## Crystals of space group C2/m: calculated bulk modulus, shear modulus, density and minimum optical phonon frequency

Calculated with SevenNet-0 in SevenNet 0.13.0, the bulk modulus, shear modulus, density and minimum optical phonon frequency of 10 crystals of space group C2/m are collected in the table below.

| crystal | bulk modulus (GPa) | shear modulus (GPa) | density (g/cm³) | min. optical phonon at Γ (cm⁻¹) |
|---|---|---|---|---|
| ZrHf3Ti2N6 | 290 | 108 | 9.951 | 94.90 |
| ZrHf5N6 | 275 | 93 | 12.534 | 80.58 |
| Co5Ir | 208 | 61 | 11.761 | 93.39 |
| ScInN2 | 172 | 85 | 6.357 | 119.72 |
| Cu5Ir | 165 | 48 | 11.401 | 71.82 |
| ScInO3 | 133 | 31 | 5.282 | 47.40 |
| Cr3Fe4 | 130 | 43 | 7.965 | 60.80 |
| In2Ni3Bi2 | 84 | 20 | 9.975 | 45.72 |
| Bi4PBrO4 | 67 | 30 | 8.841 | -35.62 |
| Li4Mg | 18 | 8 | 0.866 | 107.79 |

By and large, bulk modulus increases along with shear modulus across these crystals. Compare ScInN2 with Co5Ir. The shear modulus of ScInN2 is higher (85 GPa against 61 GPa), yet its bulk modulus (172 GPa) is lower than that of Co5Ir (208 GPa). Bulk modulus ranges from 18 GPa for Li4Mg up to 290 GPa for ZrHf3Ti2N6. For the 3 entries that contain nitrogen, the mean bulk modulus comes to 246 GPa. For the rest it is 115 GPa.

Negative entries in the phonon frequency table denote imaginary frequencies. Any such entry means the structure is not stable in this form.